## Calculated maximum shift of a host atom and defect formation energy of point defects in crystals that contain cobalt

The table below lists the maximum shift of a host atom and defect formation energy of 12 point defects in crystals that contain cobalt, all calculated with PET-MAD-S 1.6 in UPET.

| crystal | crystal structure | defect | max. shift of a host atom (Å) | defect formation energy (eV) |
|---|---|---|---|---|
| AlCo | CsCl type | Co vacancy, cell of 31 atoms | 0.060 | 0.1 |
| Co3Ni2Si10 | R-3m | Si vacancy (site 3 of 5), cell of 44 atoms | 0.085 | 1.2 |
| CoSi2 | fluorite | Co interstitial, cell of 25 atoms | 0.098 | 0.7 |
| Al6CoNiCu2 | P3m1 | Al vacancy (next to 3 Cu and 3 Ni), cell of 29 atoms | 0.098 | 2.4 |
| CoNiSi2As2 | R3m | Si vacancy (next to 6 As, 3 Co and 1 Ni), cell of 23 atoms | 0.139 | -0.8 |
| Al3CoAu | P3m1 | Al vacancy (9-fold site), cell of 29 atoms | 0.142 | 2.5 |
| Al12CoRu | Amm2 | Al vacancy (next to 9 Al and 2 Ru), cell of 27 atoms | 0.154 | 1.3 |
| Al4CoIr | P4/mmm | Al vacancy, cell of 23 atoms | 0.173 | 2.2 |
| Co3IrSi3Ge | R3 | Ir vacancy, cell of 31 atoms | 0.199 | 1.4 |
| CoNiSi4 | Pmmn | C interstitial, cell of 25 atoms | 0.281 | 4.2 |
| Ti3Co3Si2Ge | P-62m | Ti vacancy, cell of 26 atoms | 0.471 | 3.1 |
| TaCoSb | half-Heusler | Ta interstitial, cell of 25 atoms | 2.793 | 3.2 |

The maximum shift of a host atom ranges from 0.060 Å for the Co vacancy in AlCo up to 2.793 Å for the Ta interstitial in TaCoSb. There is a general tendency for the defect formation energy to be higher where the maximum shift of a host atom is larger. One exception concerns the Si vacancy in CoNiSi2As2 and the Si vacancy in Co3Ni2Si10. The maximum shift of a host atom is larger for the Si vacancy in CoNiSi2As2 (0.139 Å) than for the Si vacancy in Co3Ni2Si10 (0.085 Å), while the defect formation energy of the Si vacancy in CoNiSi2As2, at -0.8 eV, is lower than that of the Si vacancy in Co3Ni2Si10, at 1.2 eV.

Each defect is neutral, and its energy is calculated for atoms exchanged with the pure elements.